## Computed formation energy and volume per atom for crystals of space group Cm

Each of the 9 crystals of space group Cm below appears with its formation energy and volume per atom. The values come from calculations with PBEsol in the unnamed code.

| crystal | formation energy (eV/atom) | volume per atom (Å³) |
|---|---|---|
| HfTi | 0.04 | 19.2 |
| Si3Ge11 | 0.01 | 22.1 |
| ZrTaV4 | -0.02 | 15.3 |
| AlGa3Sb2N2 | -0.05 | 18.3 |
| Ga5As4P | -0.33 | 22.1 |
| Al5BP6 | -0.47 | 18.7 |
| ZrHfTi2MoN5 | -1.58 | 10.4 |
| ScAlN2 | -1.61 | 9.8 |
| NbW3O8 | -2.01 | 12.3 |

The formation energy and the volume per atom mostly rise together in this table. One exception involves ZrTaV4 and Ga5As4P. Although ZrTaV4 has the higher formation energy, with -0.02 eV/atom against -0.33 eV/atom, its volume per atom of 15.3 Å³ is smaller than that of Ga5As4P, 22.1 Å³. Of the crystals in the table, 3 contain nitrogen. Their mean volume per atom is 12.8 Å³, against 18.3 Å³ for the remainder.